This table holds the bulk modulus and density that I calculated for 7 crystals of space group Pmm2 that contain sulfur. The calculations were done with PBE in GPAW.

```
crystal       bulk modulus (GPa)  density (g/cm³)
CdHgSeS                     47.7             6.22
ZnCdSeS                     55.9             4.88
Zn2Cd2Te2SeS                46.4             5.28
MgCdSeS                     49.8             3.92
Cd4Te2SeS                   41.7             5.36
Cd2Hg2SeS3                  49.2             6.08
CaCdSeS                     41.5             3.59
```

Comparing the bulk modulus with the density, I find no consistent pattern. I obtain almost equal bulk moduli for Cd4Te2SeS and CaCdSeS, 41.7 GPa and 41.5 GPa, yet a density of 5.36 g/cm³ for Cd4Te2SeS and 3.59 g/cm³ for CaCdSeS. Of all the crystals, ZnCdSeS has the highest bulk modulus, at 55.9 GPa, and CaCdSeS has the lowest, at 41.5 GPa.